Calculations with PBEsol in VASP were carried out for 17 crystals that contain oxygen, and the resulting formation energy and effective electron mass are collected in the table.

```
crystal,structure,formation energy (eV/atom),electron mass (mₑ)
ZnBe3O4,Amm2,-2.384,0.46
SrSiGePbO6,Pmmm,-2.166,0.22
Zn2CdSnO4,Imm2,-1.057,0.60
Ca3HfTiO7,I4mm,-3.230,0.65
TiSn3O8,P2,-2.094,0.32
La2LuTaO7,Cmmm,-3.350,0.55
Li3AlGa2O6,P-31m,-2.251,0.45
In6WO12,R-3,-1.782,0.24
Ti2SiSnO8,Cmm2,-2.647,1.54
Ba2BiSbO6,R-3,-2.142,0.37
ZrTiSn2O6,P4mm,-2.445,0.32
SiSnPb2O6,R-3,-1.745,0.33
LaSbO3,R3m,-2.424,0.79
ZnSi2SnO7,C2,-2.299,0.38
HgPtO2,P2_1/c,-0.420,1.36
SnSiO4,P6_3mc,-2.042,0.48
LiCu4BiO4,C2,-0.867,0.94
```

In terms of formation energy, HgPtO2 comes out on top with -0.420 eV/atom, and La2LuTaO7 at the bottom with -3.350 eV/atom. In this set of crystals, formation energy and effective electron mass do not appear to be related in any clear way. Averaged over the 4 crystals that contain titanium, the formation energy comes to -2.604 eV/atom, while the other crystals give a mean of -1.918 eV/atom.